Listed below are the net spin moment per atom, formation energy and density of states near the Fermi level of 6 crystals of space group P-6, as calculated with PBEsol in Quantum ESPRESSO. Unlike the other columns, the mean atomic mass was not calculated but taken from the formula.

```
crystal,net moment per atom (μB),mean atomic mass (u),formation energy (eV/atom),DOS within 0.2 eV of the Fermi level (states/eV per atom)
Mn3Ni3AsP2,0.8,53.08,-0.50,0.627
Mn3Co3AsP2,1.0,53.16,-0.54,0.574
Mn3Ru3AsP2,1.3,67.21,-0.41,0.617
Mn3Pd3AsP2,1.1,68.99,-0.33,0.719
Ta2CrN3,0.2,75.99,-0.96,0.368
TaCrWN3,0.3,76.47,-0.63,0.457
```

The highest density of states near the Fermi level in the table belongs to Mn3Pd3AsP2, at 0.719 states/eV per atom, and the lowest to Ta2CrN3, at 0.368 states/eV per atom. As a tendency, formation energy and density of states near the Fermi level rise together. Entries with a higher formation energy generally show a higher density of states near the Fermi level. One exception is Mn3Ru3AsP2: its formation energy is higher than that of Mn3Ni3AsP2 (-0.41 eV/atom against -0.50 eV/atom), yet its density of states near the Fermi level is lower, at 0.617 states/eV per atom against 0.627 states/eV per atom.